### Calculated distance to the site's neighbours, gap between filled and empty levels and change in volume per atom of cadmium-doped crystals that contain germanium

This table covers 12 cadmium-doped crystals that contain germanium. For each it gives distance to the site's neighbours, gap between filled and empty levels and change in volume per atom, as calculated with r2SCAN using the unnamed code.

| crystal | crystal structure | defect | mean distance to neighbours (Å) | gap between filled and empty levels (eV) | change in volume (%) |
|---|---|---|---|---|---|
| MgZnSiGeO6 | R3 | Cd-doped, cell of 40 atoms | 2.235 | 4.073 | 2.521 |
| ZnCu2GeS4 | I-42m | Cd-doped, cell of 40 atoms | 2.524 | 0.776 | 1.359 |
| ZnCu2GeTe4 | I-4 | Cd-doped, cell of 32 atoms | 2.787 | 0.038 | 1.462 |
| Mg2GeO4 | spinel | Cd-doped, cell of 56 atoms | 2.225 | 3.565 | 1.616 |
| MgCu2GeTe4 | I-42m | Cd-doped, cell of 32 atoms | 2.810 | 0.000 | 2.926 |
| ZnGeSb2 | I-42d | Cd-doped, cell of 32 atoms | 2.763 | 0.074 | 1.348 |
| Ge | P6_3/mmc | Cd-doped, cell of 72 atoms | 2.550 | 0.000 | 0.572 |
| ZnGeP2 | I-42d | Cd-doped, cell of 40 atoms | 2.511 | 1.452 | 1.254 |
| GeTe | R3m | Cd-doped, cell of 32 atoms | 3.088 | 0.345 | 0.238 |
| Cu2HgGeS4 | Pmn2_1 | Cd-doped, cell of 32 atoms | 2.552 | 0.447 | −0.137 |
| CuAgHgGeTe4 | I-4 | Cd-doped, cell of 40 atoms | 2.860 | 0.000 | −0.002 |
| ZnGeO3 | R3c | Cd-doped, cell of 40 atoms | 2.110 | 2.338 | 1.283 |

Most pairs of crystals follow one pattern. The one with the larger gap between filled and empty levels has the smaller distance to the site's neighbours. Compare Cd-doped GeTe and Cd-doped Ge. The gap between filled and empty levels is larger for Cd-doped GeTe (0.345 eV) than for Cd-doped Ge (0.000 eV). The distance to the site's neighbours is larger for Cd-doped GeTe (3.088 Å) than for Cd-doped Ge (2.550 Å). The table can be split by whether the crystals contain oxygen. The 3 that do have a mean gap between filled and empty levels of 3.325 eV. The others have a mean of 0.348 eV.